# Crystals of space group P3m1 that contain silicon and their calculated elastic constant C44 and transverse speed of sound

Calculated elastic constant C44 and transverse speed of sound for 12 crystals of space group P3m1 that contain silicon are given in the table. The calculations used MACE-MPA-0 as implemented in MACE 0.3.16.

```
crystal         C44 (GPa)  transverse speed of sound (km/s)
HgSiBiN              11.0                              1.25
HgSiSbN               3.7                              1.29
SiSn3Pb2              8.9                              1.30
HgSiAsN               4.8                              1.59
NiPtSi               46.4                              2.00
HgSiPN               22.5                              2.07
SiGe3Sn2             20.2                              2.12
Co4PtRu2Si2Ge2       37.8                              2.23
Co5Ru2Si2Ge2         44.6                              2.51
Ba4AlGa3Si4H4        38.2                              2.72
NbMoSiC              80.3                              3.02
TiNb3SiC3           144.9                              4.28
```

At the upper end of the transverse speed of sound values is TiNb3SiC3 with 4.28 km/s. At the lower end is HgSiBiN with 1.25 km/s. The transverse speed of sound and the elastic constant C44 broadly rise together. Crystals with a higher transverse speed of sound mostly also have a higher elastic constant C44.

One departure from the trend: Co4PtRu2Si2Ge2 has a higher transverse speed of sound than NiPtSi (2.23 km/s versus 2.00 km/s), while its elastic constant C44 is lower (37.8 GPa versus 46.4 GPa). HgSiAsN and HgSiBiN form a further exception: HgSiAsN has the higher transverse speed of sound (1.59 km/s against 1.25 km/s), yet its elastic constant C44 of 4.8 GPa is lower than the 11.0 GPa of HgSiBiN. For the 4 crystals that contain mercury, the transverse speed of sound averages 1.55 km/s. The remaining crystals average 2.52 km/s.